A computational survey of density of states near the Fermi level and work function in films with (110) faces

This table lists 12 films with (110) faces together with their density of states near the Fermi level and work function, each computed with PBEsol as implemented in SIESTA 5.4.2. Prior to these calculations, all structures were relaxed using r2SCAN.

<table>
<tr><th>crystal</th><th>crystal structure</th><th>film</th><th>DOS within 0.2 eV of the Fermi level (states/eV per atom)</th><th>work function (eV)</th></tr>
<tr><td>ZrHf2CN2(110)</td><td>I4mm</td><td>6.8 Å</td><td>0.22</td><td>2.60</td></tr>
<tr><td>HfTaNbC3(110)</td><td>I4mm</td><td>4.5 Å</td><td>0.38</td><td>3.24</td></tr>
<tr><td>SrSi2(110)</td><td>I4_1/amd</td><td>14.0 Å</td><td>0.34</td><td>3.04</td></tr>
<tr><td>TaNb4Mo5(110)</td><td>P4/mmm</td><td>4.5 Å</td><td>1.43</td><td>4.16</td></tr>
<tr><td>NbW4(110)</td><td>I4/mmm</td><td>9.0 Å</td><td>0.70</td><td>4.39</td></tr>
<tr><td>LaPt2Si2(110)</td><td>P4/nmm</td><td>6.4 Å</td><td>0.66</td><td>3.75</td></tr>
<tr><td>Pd8Mo(110)</td><td>I4/mmm</td><td>11.6 Å</td><td>0.95</td><td>4.87</td></tr>
<tr><td>PdPt(110)</td><td>P4/mmm</td><td>13.6 Å</td><td>1.89</td><td>5.45</td></tr>
<tr><td>Ta5CoMo4(110)</td><td>P4/mmm</td><td>6.8 Å</td><td>1.06</td><td>4.48</td></tr>
<tr><td>Ta4WMo5(110)</td><td>P4/mmm</td><td>4.5 Å</td><td>1.36</td><td>4.37</td></tr>
<tr><td>Ru2Mo(110)</td><td>C2/m</td><td>10.5 Å</td><td>1.01</td><td>3.93</td></tr>
<tr><td>GaFe(110)</td><td>CsCl type</td><td>8.1 Å</td><td>0.79</td><td>4.45</td></tr>
</table>

On the whole, the data show a positive tendency, with a larger work function mostly found alongside a higher density of states near the Fermi level. One exception is TaNb4Mo5(110) relative to Pd8Mo(110). The density of states near the Fermi level is 1.43 states/eV per atom for TaNb4Mo5(110) and 0.95 states/eV per atom for Pd8Mo(110), but the work function of TaNb4Mo5(110), 4.16 eV, is smaller than the 4.87 eV of Pd8Mo(110). Values of the work function range from 2.60 eV for ZrHf2CN2(110) to 5.45 eV for PdPt(110).